The table lists the calculated band gaps of 7 crystals of space group Cmcm, obtained with vdW-DF-cx in SIESTA. Prior to these calculations, the structures were relaxed with PBEsol. Mean atomic masses are obtained from the formulas alone and are not results of the calculations.

```
crystal  mean atomic mass (u)  band gap (eV)
Li4SiO4                 13.32            5.4
Li4ZrO4                 20.33            4.5
SrZrO3                  45.37            3.5
Hf3N2O3                 76.44            3.2
PbZrO3                  69.28            2.1
Co6Rh                   65.22            0.0
ZrPt                   143.15            0.0
```

The crystals with a larger band gap mostly have a lower mean atomic mass. One exception is Hf3N2O3, whose band gap (3.2 eV) is larger than that of Co6Rh (0.0 eV) while its mean atomic mass (76.44 u) is higher than that of Co6Rh (65.22 u).